Distance to the site's neighbours, change in volume per atom and density of states near the Fermi level of silver-doped crystals

The table covers 12 silver-doped crystals. Their distance to the site's neighbours, change in volume per atom and density of states near the Fermi level were not measured but calculated, using PBEsol as implemented in VASP.

| crystal | crystal structure | defect | mean distance to neighbours (Å) | change in volume (%) | DOS within 0.4 eV of the Fermi level (states/eV per atom) |
|---|---|---|---|---|---|
| Zr3Au | Pm-3n | Ag-doped, cell of 32 atoms | 3.063 | 0.23 | 0.976 |
| La4Pb3 | I-43d | Ag-doped, cell of 28 atoms | 3.366 | -1.15 | 0.813 |
| AuPd | R-3m | Ag-doped, cell of 32 atoms | 2.807 | -0.11 | 0.763 |
| PdSe2 | Pa-3 | Ag-doped, cell of 24 atoms | 2.700 | 1.80 | 0.549 |
| Ni3Si | Cu3Au type | Ag-doped, cell of 32 atoms | 2.534 | 2.11 | 0.481 |
| Li | hcp | Ag-doped, cell of 72 atoms | 2.905 | -1.39 | 0.462 |
| Li2InNi | F-43m | Ag-doped, cell of 32 atoms | 2.653 | 0.34 | 0.452 |
| BaCu2As2 | I4/mmm | Ag-doped, cell of 25 atoms | 2.614 | 0.79 | 0.416 |
| LiMg7 | P-6m2 | Ag-doped, cell of 32 atoms | 3.093 | -1.88 | 0.389 |
| In3Au2Sb | R3m | Ag-doped, cell of 24 atoms | 2.876 | 0.14 | 0.370 |
| Hf2InC | P6_3/mmc | Ag-doped, cell of 32 atoms | 3.184 | -0.42 | 0.358 |
| ZnNiSb | half-Heusler | Ag-doped, cell of 24 atoms | 2.694 | 3.13 | 0.341 |

Of all entries, Ag-doped Zr3Au had the highest density of states near the Fermi level, at 0.976 states/eV per atom, and Ag-doped ZnNiSb the lowest, at 0.341 states/eV per atom. Knowing the distance to the site's neighbours of a crystal here gave no clear indication of its density of states near the Fermi level.